Below you'll find band gaps for 12 crystals that contain strontium. These are calculated values (PBE, run in GPAW 26.7.0). Structural relaxation was done separately, with r2SCAN, before any of these values were calculated. The mean atomic mass column comes straight from the formula, not from the calculations.

```
crystal     structure  mean atomic mass (u)  band gap (eV)
SrPd2As2       I4/mmm                    90           0.00
SrGeTeSe6        P312                    85           0.00
SrZrSe3      P6_3/mmc                    83           0.00
Sr2TaBiO6      P4/mmm                    66           0.00
Ba2SrSn3O9      P-3m1                    57           1.02
Sr2ZrHfO6        C2/m                    54           3.80
Sr2In2O5         Ima2                    54           1.03
SrGeTeS6        P-31m                    53           0.00
SrCaSn2O6        Pmma                    46           2.13
Sr3HfTi2O9       Cmmm                    45           2.23
SrZrAl2O6      P4/mmm                    33           1.76
SrCa2Ti3O9       Amm2                    30           2.10
```

Taking the 8 crystals that contain oxygen as one group, their mean band gap is 1.76 eV, while the other crystals average 0.00 eV. The band gap and the mean atomic mass tend to move in opposite directions here. Where the band gap is larger, the mean atomic mass is usually lower. A case that breaks the pattern is Sr2ZrHfO6. Its band gap is larger than that of SrZrAl2O6 (3.80 eV vs. 1.76 eV), and still its mean atomic mass is higher, 54 u against 33 u for SrZrAl2O6. Ba2SrSn3O9 and SrGeTeS6 are another exception: Ba2SrSn3O9 has the larger band gap (1.02 eV against 0.00 eV), but its mean atomic mass is higher (57 u against 53 u).